Calculated density and volume per atom are tabulated for 16 crystals of space group P6_3/mmc. Calculations were done with LDA in the unnamed plane-wave code. The mean atomic mass is given by the chemical formula alone and was not calculated.

```
crystal  density (g/cm³)  mean atomic mass (u)  volume per atom (Å³)
Rb                  1.75                 85.47                 81.20
Ca                  1.74                 40.08                 38.23
Na                  1.14                 22.99                 33.48
In2Sb               7.65                117.13                 25.43
In                  7.74                114.82                 24.62
Na2Pt               6.96                 80.35                 19.18
Nb                  8.74                 92.91                 17.64
WS2                 8.00                 82.65                 17.16
Ti                  4.91                 47.87                 16.18
Mo                 10.43                 95.95                 15.28
Ti3Si               4.86                 42.92                 14.66
Os                 22.97                190.23                 13.75
Ru                 12.77                101.07                 13.14
AlCu3               7.83                 54.41                 11.54
Ti4AlC3             4.58                 31.81                 11.52
BN                  2.37                 12.41                  8.71
```

Where the density is higher, the mean atomic mass is usually higher as well. Against this trend, the mean atomic mass of Nb (92.91 u) is lower than that of In2Sb (117.13 u), even though the density of Nb (8.74 g/cm³) is higher than that of In2Sb (7.65 g/cm³).

Volume per atom: 25.43 Å³ for In2Sb, 17.64 Å³ for Nb. This accounts for the lower density of In2Sb, even though its atoms are heavier, because density is mean atomic mass divided by volume per atom. The tendency is also broken by Ti and Rb. The density of Ti is higher than that of Rb (4.91 g/cm³ compared with 1.75 g/cm³), yet Ti shows a lower mean atomic mass (47.87 u compared with 85.47 u). Rb is less dense than Ti, although its atoms are heavier. This is explained by the room they take up: the volume per atom is 81.20 Å³ for Rb against 16.18 Å³ for Ti. Density is mean atomic mass divided by volume per atom. Os has the highest density in the table, at 22.97 g/cm³. Na has the lowest, at 1.14 g/cm³.